The band gaps listed here for 10 crystals that contain nitrogen are calculated values. We obtained them with G0W0@PBE in VASP. Before these calculations, all structures had been relaxed with PBEsol. Keep in mind that the mean atomic mass is fixed by the formula alone and is not a calculated result.

```
crystal  structure  band gap (eV)  mean atomic mass (u)
YAlN2         R-3m          1.472                  36.0
ZrRuN2        R-3m          0.955                  55.1
B2PN            Cm          2.804                  16.7
Li2GeN2     I4/mmm          2.611                  22.9
CaLiN         Pnma          2.095                  20.3
NaN3          R-3m          7.448                  16.3
Al2InN3       Immm          3.622                  35.1
Y3GaN4          Pm          1.784                  49.1
RbN3        P4/mmm          6.584                  31.9
Y2AlN3       P-3m1          1.040                  41.1
```

Across the table, a larger band gap tends to go with a lower mean atomic mass. Compare Al2InN3 with CaLiN. Although Al2InN3 has the larger band gap (3.622 eV, against 2.095 eV), its mean atomic mass of 35.1 u is higher than the 20.3 u of CaLiN. The same happens for RbN3 and B2PN. Although RbN3 has a larger band gap (6.584 eV, against 2.804 eV for B2PN), its mean atomic mass is higher, at 31.9 u compared with 16.7 u.